For 12 point defects in crystals that contain silicon, distance to the site's neighbours, change in volume per atom and density of states near the Fermi level were computed using r2SCAN in VASP, and the results are collected below.

| crystal | crystal structure | defect | mean distance to neighbours (Å) | change in volume (%) | DOS within 0.4 eV of the Fermi level (states/eV per atom) |
|---|---|---|---|---|---|
| TiSi2 | Cmcm | 25% Sb | 3.098 | 15.62 | 0.520 |
| NbSi2 | P6_422 | Ge-doped, cell of 27 atoms | 2.881 | 0.63 | 0.302 |
| TiWSi2 | P-6m2 | 25% Ga | 2.835 | 1.21 | 0.525 |
| HfSi | Pnma | 25% Nb | 2.700 | -2.48 | 0.341 |
| Si7Sn5 | Cm | 14.3% As | 2.694 | 1.53 | 0.239 |
| Ta2Si | I4/mcm | Pt-doped, cell of 24 atoms | 2.652 | 1.42 | 0.546 |
| Si2Sn | P3m1 | Sb-doped, cell of 36 atoms | 2.601 | 0.05 | 0.181 |
| Si5C | P-6m2 | Sn-doped, cell of 36 atoms | 2.472 | 1.84 | 0.131 |
| Si4Ge3C | R3m | 25% Al | 2.452 | 1.00 | 0.175 |
| Si5Pb | P3m1 | Ga-doped, cell of 24 atoms | 2.377 | -2.90 | 0.088 |
| Si2GeC | P-4m2 | P-doped, cell of 32 atoms | 2.351 | 3.59 | 0.087 |
| ZrNb3Si2C6 | P3m1 | 16.7% N | 1.782 | -1.76 | 0.388 |

Between Ga-doped Si5Pb (-2.90 %) and TiSi2 with 25% Sb (15.62 %) lies the whole spread of change in volume per atom in this table. Here the change in volume per atom gives no useful hint about the distance to the site's neighbours.